Calculations with PBE in Quantum ESPRESSO supplied the band gaps shown for the 8 crystals of four elements in this table. The column of mean atomic masses is derived from the formulas and is independent of the calculations.

<table>
<tr><th>crystal</th><th>structure</th><th>mean atomic mass (u)</th><th>band gap (eV)</th></tr>
<tr><td>Cs2SrPbF6</td><td>Fm-3m</td><td>67.46</td><td>4.890</td></tr>
<tr><td>Al2Ga2P3N</td><td>C2</td><td>37.54</td><td>0.987</td></tr>
<tr><td>ZnCd2SnO4</td><td>Pmm2</td><td>59.11</td><td>0.838</td></tr>
<tr><td>KLaPdO3</td><td>C2/m</td><td>55.40</td><td>0.341</td></tr>
<tr><td>Al6GaBiAs6</td><td>R3m</td><td>63.58</td><td>0.000</td></tr>
<tr><td>Al2AgPtRu2</td><td>P4mm</td><td>93.18</td><td>0.000</td></tr>
<tr><td>Ca2NbMnO6</td><td>P4/mmm</td><td>32.40</td><td>0.000</td></tr>
<tr><td>TiNb2RuO8</td><td>P2/m</td><td>38.56</td><td>0.000</td></tr>
</table>

Plotted against each other, the band gap and the mean atomic mass of these crystals scatter without a clear trend.